## Crystals that contain zirconium: formation energy and density of states near the Fermi level

We calculated the formation energy and density of states near the Fermi level of 16 crystals that contain zirconium with PBEsol, using VASP. The results are shown in the table below.

```
crystal     structure  formation energy (eV/atom)  DOS within 0.2 eV of the Fermi level (states/eV per atom)
Zr3SiO4          Imm2                       -2.23                                                       0.32
La2ZrNiO6      P4/mmm                       -2.86                                                       0.18
ZrTiC             R3m                       -0.66                                                       0.53
ZrHfSiGe         Pmm2                       -0.59                                                       0.39
ZrTi2VSi4        Pmm2                       -0.53                                                       0.57
Zr2ZnNiGe2       Immm                       -0.73                                                       0.41
ZrH2         fluorite                       -0.66                                                       0.46
ZrTe        NiAs type                       -0.94                                                       0.37
Zr4Al2SbP          Pm                       -0.77                                                       0.34
Zr2Hf2CN3         R3m                       -1.75                                                       0.28
ZrVSi2         P2_1/m                       -0.65                                                       0.63
ZrMoSi           Fmmm                       -0.57                                                       0.73
Zr3Hf2C2N3       Immm                       -1.62                                                       0.25
ZrReSi          P-62m                       -0.83                                                       0.28
ZrPd3Si3Ge         Pm                       -0.53                                                       0.38
Zr3N           P6_322                       -1.05                                                       0.69
```

The formation energy and the density of states near the Fermi level tend to go together here. In most cases, a crystal whose formation energy is higher also has a density of states near the Fermi level that is higher, although there can be exceptions. ZrPd3Si3Ge does not follow this pattern. Its formation energy of -0.53 eV/atom is higher than the -1.05 eV/atom of Zr3N, yet its density of states near the Fermi level, 0.38 states/eV per atom, is lower than that of Zr3N (0.69 states/eV per atom).

These results say nothing about whether each crystal can be made in practice. A few of them exist only on paper.